### Table of defect formation energy, outward shift of the neighbours and maximum shift of a host atom for point defects in crystals that contain indium

The table below lists the defect formation energy, outward shift of the neighbours and maximum shift of a host atom of 9 point defects in crystals that contain indium, as calculated with PET-MAD-S 1.6 in UPET 0.3.1.

| crystal | crystal structure | defect | defect formation energy (eV) | mean outward shift of neighbours (Å) | max. shift of a host atom (Å) |
|---|---|---|---|---|---|
| ScAlGaInO6 | R3 | Al-on-In antisite, cell of 40 atoms | -3.12 | -0.16 | 0.22 |
| YScInN3 | P3m1 | Sc-on-Y antisite, cell of 24 atoms | -0.28 | -0.06 | 0.07 |
| GaIn2As2P | P3m1 | Ga-on-In antisite (next to 4 As), cell of 24 atoms | -0.18 | -0.12 | 0.17 |
| AlInSbP | R3m | Sb vacancy, cell of 27 atoms | -0.09 | -0.17 | 1.06 |
| In2CuAgS4 | P-4m2 | Ag vacancy, cell of 31 atoms | 0.38 | -0.14 | 0.15 |
| Mg5In | P-62m | Mg vacancy (next to 2 In and 10 Mg), cell of 35 atoms | 0.77 | -0.04 | 0.09 |
| Ga4In2Sb3P3 | Pmm2 | Ga-on-Sb antisite (site 2 of 2), cell of 24 atoms | 0.87 | -0.18 | 0.26 |
| GaIn2Te3 | P-3m1 | Te-on-Ga antisite, cell of 24 atoms | 0.97 | 0.11 | 0.11 |
| YInN2 | P4/mmm | N vacancy (next to 2 In and 4 Y), cell of 31 atoms | 2.22 | 0.00 | 0.13 |

In general, the maximum shift of a host atom is smaller where the outward shift of the neighbours is larger. A counterexample is the Te-on-Ga antisite in GaIn2Te3, whose outward shift of the neighbours (0.11 Å) is larger than that of the Sc-on-Y antisite in YScInN3 (-0.06 Å) but whose maximum shift of a host atom (0.11 Å) is larger than the value for the Sc-on-Y antisite in YScInN3 (0.07 Å). Separating the 3 crystals that contain phosphorus from the others gives mean maximum shifts of a host atom of 0.50 Å and 0.13 Å, respectively. The smallest maximum shift of a host atom was calculated for the Sc-on-Y antisite in YScInN3, 0.07 Å, whereas the Sb vacancy in AlInSbP reaches the largest maximum shift of a host atom in the set, 1.06 Å.

The defects are neutral, and their energies refer to atoms exchanged with the pure elements.